Here we look at 14 silicon-doped crystals that contain arsenic. For each one, the distance to the site's neighbours and change in volume per atom were computed with r2SCAN, using the unnamed code, and the results are collected in the table.

```
crystal      crystal structure                      defect  mean distance to neighbours (Å)  change in volume (%)
Al3B2AsP4                  R3m  Si-doped, cell of 40 atoms                            2.239                  −0.2
Ga2AsN                     R3m  Si-doped, cell of 28 atoms                            2.314                  −0.9
Al3Ga4As5P2                R3m  Si-doped, cell of 42 atoms                            2.381                   0.0
AlGaAsP                     Pm  Si-doped, cell of 48 atoms                            2.391                   0.4
Al4Ga4As3P5                 Cm  Si-doped, cell of 32 atoms                            2.405                   0.7
Ga2SbAs                    R3m  Si-doped, cell of 28 atoms                            2.421                  −0.6
GaAs                      Pa-3  Si-doped, cell of 64 atoms                            2.427                   0.1
GaInAs2                    R3m  Si-doped, cell of 28 atoms                            2.440                   0.5
Al5In2As4P3                R3m  Si-doped, cell of 42 atoms                            2.469                   0.7
In8As5N3                 I-4m2  Si-doped, cell of 32 atoms                            2.579                  −0.2
In7Sb3As4                   C2  Si-doped, cell of 28 atoms                            2.593                  −2.1
Ga6Sb5As                    Cm  Si-doped, cell of 36 atoms                            2.636                   0.3
InAs                 rock salt  Si-doped, cell of 32 atoms                            2.849                  −0.1
EuAl2GaAs                 P3m1  Si-doped, cell of 30 atoms                            2.868                   0.1
```

If we take only the crystals that contain antimony, there are 3 of them, and their mean change in volume per atom is −0.8 %. The remaining ones come to 0.1 %. If you look for a link between change in volume per atom and distance to the site's neighbours here, you will not find a clear one.